## Computed Poisson's ratio, elastic constant C12, density of states near the Fermi level and Fermi velocity of crystals of two elements

Listed are 7 crystals of two elements with their Poisson's ratio, elastic constant C12, density of states near the Fermi level and Fermi velocity, as calculated in the unnamed code with r2SCAN+SOC.

```
crystal,Poisson's ratio,C12 (GPa),DOS within 0.2 eV of the Fermi level (states/eV per atom),mean Fermi velocity (×10⁵ m/s)
NaBi (P4/mmm),0.3125,22.30,0.3,9.59
LaPd3 (Cu3Au type),0.3217,88.53,0.2,7.91
HfN (rock salt),0.2561,118.67,0.3,11.00
TiRu (CsCl type),0.2824,118.91,0.2,6.66
Al2Mo (P6/mmm),0.2983,136.46,0.5,3.98
AlRu (CsCl type),0.2734,156.80,0.7,5.72
ZrIr3 (Cu3Au type),0.2628,214.20,0.7,4.98
```

A tendency showed between elastic constant C12 and Fermi velocity: as one rose, the other mostly fell. Against this tendency, HfN had a higher elastic constant C12 than NaBi (118.67 GPa and 22.30 GPa) but a higher Fermi velocity (11.00 ×10⁵ m/s and 9.59 ×10⁵ m/s). Of the crystals listed, ZrIr3 had the highest elastic constant C12, 214.20 GPa, and NaBi the lowest elastic constant C12, 22.30 GPa.